## Crystals of space group Fdd2 that contain oxygen: volume per atom, maximum atomic spin moment and formation energy

For 11 crystals of space group Fdd2 that contain oxygen, the table gives the volume per atom, maximum atomic spin moment and formation energy as PBE+U calculations in VASP yield them. We derive the mean atomic mass from the formula rather than from the calculations.

| crystal | volume per atom (Å³) | max. spin moment of an atom (μB) | mean atomic mass (u) | formation energy (eV/atom) |
|---|---|---|---|---|
| Na2MnSi2O6 | 13.85 | 4.6 | 23.0 | -2.750 |
| Na2CoSi2O6 | 13.42 | 2.7 | 23.4 | -2.627 |
| CaV2P2O10 | 11.51 | 1.1 | 24.3 | -2.820 |
| Co2S2O9 | 12.60 | 1.2 | 25.1 | -1.001 |
| KNa2Co2O4 | 14.16 | 2.9 | 29.7 | -1.494 |
| Na2MnGe2O6 | 15.14 | 4.6 | 31.1 | -2.134 |
| Na2CoGe2O6 | 14.52 | 2.7 | 31.5 | -2.011 |
| Mn2Mo2O7 | 14.09 | 4.6 | 37.6 | -2.017 |
| RbK2Fe2O4 | 17.36 | 4.2 | 37.7 | -1.592 |
| Na2CoSn2O6 | 16.78 | 2.7 | 39.8 | -1.814 |
| Cs2CoC2O6 | 18.88 | 2.7 | 40.4 | -1.936 |

At the top of the range in volume per atom stands Cs2CoC2O6 with 18.88 Å³. At the bottom stands CaV2P2O10 with 11.51 Å³. As a rule, the crystals with the higher mean atomic mass also show the larger volume per atom.

Compare CaV2P2O10 with Na2MnSi2O6: the mean atomic mass of CaV2P2O10, 24.3 u, exceeds that of Na2MnSi2O6, 23.0 u, yet the volume per atom of CaV2P2O10, 11.51 Å³, is smaller than the 13.85 Å³ of Na2MnSi2O6. Down one group of the periodic table, with only one element changing, the volume per atom rises at each step: Na2CoSi2O6 13.42 Å³, Na2CoGe2O6 14.52 Å³, Na2CoSn2O6 16.78 Å³. The mean atomic mass hardly separates Mn2Mo2O7 from RbK2Fe2O4, at 37.6 u and 37.7 u, while the volume per atom does, at 14.09 Å³ and 17.36 Å³.